Films that contain sulfur, with calculated electron affinity, ionisation energy and band gap

Here you will find 9 films that contain sulfur, each with its electron affinity, ionisation energy and band gap. None of these values are measured. They come from MS2 calculations run in VASP 6.6.1. Before these calculations, all structures had been relaxed with r2SCAN.

```
crystal	crystal structure	film	electron affinity (eV)	ionisation energy (eV)	band gap (eV)
CaSO4(100)	Cmcm	10.5 Å	1.51	7.61	6.10
SnS2(110)	I-42d	11.7 Å	4.77	6.74	1.97
HfSnS4(110)	Imma	10.4 Å	4.98	6.41	1.43
MgCdSeS(11-20)	P3m1	8.3 Å	3.65	6.19	2.54
Cd2SeS(11-20)	P3m1	6.3 Å	3.92	6.09	2.17
Zn2CdSeS2(100)	I-4m2	9.9 Å	3.87	5.92	2.05
CdHgSeS(11-20)	R3m	8.5 Å	4.52	5.78	1.25
Tl3AsSe2S(010)	Cm	14.4 Å	3.50	4.72	1.23
Pb2SeS(110)	P4/mmm	12.0 Å	3.20	4.54	1.34
```

Across the table, a larger band gap tends to go with a higher ionisation energy. MgCdSeS(11-20) and SnS2(110) go against this tendency. MgCdSeS(11-20) has the larger band gap of the two (2.54 eV against 1.97 eV), yet its ionisation energy (6.19 eV) is lower than that of SnS2(110) (6.74 eV). A further exception is Cd2SeS(11-20). Its band gap is larger than that of HfSnS4(110) (2.17 eV against 1.43 eV), but its ionisation energy is lower (6.09 eV against 6.41 eV). Of the crystals listed, CaSO4(100) has the largest band gap (6.10 eV) and Tl3AsSe2S(010) the smallest (1.23 eV).